Calculated gap between filled and empty levels and substitution energy of point defects in crystals that contain oxygen

This table gives the gap between filled and empty levels and substitution energy of 6 point defects in crystals that contain oxygen. The values come from r2SCAN calculations run in the unnamed plane-wave code.

| crystal | crystal structure | defect | gap between filled and empty levels (eV) | substitution energy (eV) |
|---|---|---|---|---|
| Na2O | antifluorite | Li-doped, cell of 48 atoms | 2.67 | -0.4 |
| KNbO3 | P4mm | Rb-doped, cell of 40 atoms | 2.00 | 0.4 |
| V2O5 | Pmmn | Ta-doped, cell of 28 atoms | 1.94 | -1.5 |
| Sr3V2O8 | R-3m | Na-doped, cell of 26 atoms | 0.00 | 5.6 |
| Mg5Zn2O7 | C2/m | In-doped, cell of 42 atoms | 0.00 | 2.7 |
| Mg2GeO4 | spinel | Ag-doped, cell of 56 atoms | 0.00 | 7.2 |

The gap between filled and empty levels and the substitution energy tend to move in opposite directions. Where the gap between filled and empty levels is larger, the substitution energy is mostly lower. Li-doped Na2O and Ta-doped V2O5 go against this tendency. Li-doped Na2O has the larger gap between filled and empty levels of the two (2.67 eV against 1.94 eV). Yet its substitution energy is higher (-0.4 eV against -1.5 eV). The highest substitution energy in the table belongs to Ag-doped Mg2GeO4, at 7.2 eV. The lowest belongs to Ta-doped V2O5, at -1.5 eV.